# Densities of crystals that contain oxygen

VASP calculations with PBE give the densities listed here for 8 crystals that contain oxygen. The mean atomic mass is not a calculated result. It follows from the formula.

| crystal | structure | mean atomic mass (u) | density (g/cm³) |
|---|---|---|---|
| CoO | R-3m | 37 | 6.58 |
| Sn3PbO4 | I4mm | 78 | 6.62 |
| AlO4 | P6/mmm | 18 | 2.93 |
| ZrSi2O6 | C222 | 27 | 2.58 |
| AgO3 | Cu3Au type | 39 | 6.38 |
| Ta2PbO3 | P-6m2 | 103 | 7.06 |
| In2O | I4/mmm | 82 | 5.03 |
| HfTi3O8 | Cmmm | 38 | 6.36 |

- A higher density is mostly found in crystals whose mean atomic mass is higher.
- The trend fails for In2O against CoO. Mean atomic mass: 82 u and 37 u. Density: 5.03 g/cm³ and 6.58 g/cm³. So In2O has the higher mean atomic mass, yet its density is lower.
- Although the atoms of In2O are heavier than those of CoO, In2O is less dense. The reason is volume per atom: 27.02 Å³ for In2O, 9.46 Å³ for CoO.
- The highest density belongs to Ta2PbO3 (7.06 g/cm³), the lowest to ZrSi2O6 (2.58 g/cm³).